Calculations with PBEsol in VASP 6.6.1 give the elastic constant C44 and lattice parameter a of the 12 crystals of space group Pa-3 that contain selenium shown in the table.

```
crystal,C44 (GPa),a (Å)
NiSe2,46.0,5.8328
RuSe2,83.7,5.9191
PtSe2,38.1,6.1400
OsSe2,95.3,5.9433
ZnSe2,38.9,6.2429
FeSe2,93.8,5.6920
PdSe2,27.6,6.1530
CoSe2,68.9,5.7311
CdSe2,21.5,6.6123
RhSe2,49.4,5.9909
HgSe2,14.4,6.7091
CuSe2,33.9,6.0491
```

The lattice parameter a ranges from 5.6920 Å for FeSe2 to 6.7091 Å for HgSe2. The elastic constant C44 and the lattice parameter a tend to run in opposite directions: where the elastic constant C44 is higher, the lattice parameter a is usually smaller. An exception: OsSe2 has a higher elastic constant C44 than CoSe2 (95.3 GPa and 68.9 GPa), but the lattice parameter a of OsSe2, 5.9433 Å, is larger than that of CoSe2, 5.7311 Å. The series ZnSe2 6.2429 Å, CdSe2 6.6123 Å, HgSe2 6.7091 Å varies only one element down a group of the periodic table. The lattice parameter a rises at every step.